### Results for crystals of space group Cmc2_1: band gaps

The following table covers 10 crystals of space group Cmc2_1. It shows their calculated band gaps, obtained with PBE in FLEUR MaX-R8.1. A different method, PBEsol, was used to relax the structures first. The mean atomic mass follows from the formula alone. No calculation of the crystal is needed for it.

```
crystal   band gap (eV)  mean atomic mass (u)
MgHg2O3           0.000                 78.91
Pt4Si3Ge          0.000                117.15
NiPt3Si4          0.000                 94.53
Al2GaN3           3.426                 27.62
Ga3P2N            1.616                 47.52
Si2SnC3           2.485                 35.15
Pd4Si3Ge          0.000                 72.82
Al3SbAs2          1.455                 58.76
GaCuO2            0.000                 41.32
GeSnS2            0.631                 63.86
```

Sorting the rows by band gap reveals a pattern. Crystals whose band gap is larger tend to have a mean atomic mass that is lower, though not in every case. Not every pair fits. Compare GeSnS2 (band gap 0.631 eV, mean atomic mass 63.86 u) with GaCuO2 (band gap 0.000 eV, mean atomic mass 41.32 u). The band gap is larger for GeSnS2, and yet the mean atomic mass is higher. It helps to look at a subset. Among the crystals, 3 contain germanium. Their mean band gap is 0.210 eV, against 1.283 eV for the remaining ones.